### Calculated band gap and surface energy for films that contain indium

The table below holds calculated values of band gap and surface energy for 11 films that contain indium. All of them come from PBE runs in VASP.

```
crystal           crystal structure    film  band gap (eV)  surface energy (J/m²)
Sc2Al2InN5(110)                C2/m  11.7 Å          0.674                  1.892
GaIn3N4(010)                     Cm   8.7 Å          0.488                  1.235
GaInN2(010)                    R-3m   6.4 Å          0.000                  1.130
LuInO3(100)                    C2/m  17.5 Å          2.020                  0.986
In3Pd2(10-10)                 P-3m1   8.0 Å          0.000                  0.950
Al5In(010)                     C2/m  18.2 Å          0.000                  0.880
In2AsP(100)                  Pmn2_1   8.6 Å          1.003                  0.491
Al5In2(11-20)                  R-3m   7.7 Å          0.000                  0.484
CaAl2InAs(11-20)               P3m1   8.8 Å          0.000                  0.440
InSb(10-10)                wurtzite   8.1 Å          0.703                  0.296
GaIn4Bi5(100)                 I-4m2   4.8 Å          0.522                  0.216
```

Sc2Al2InN5(110) has the highest surface energy in the table, 1.892 J/m², and GaIn4Bi5(100) the lowest, 0.216 J/m². Sorting by the band gap leaves the surface energy without any clear pattern. The mean surface energy is 1.419 J/m² for the 3 crystals that contain nitrogen and 0.593 J/m² for all others.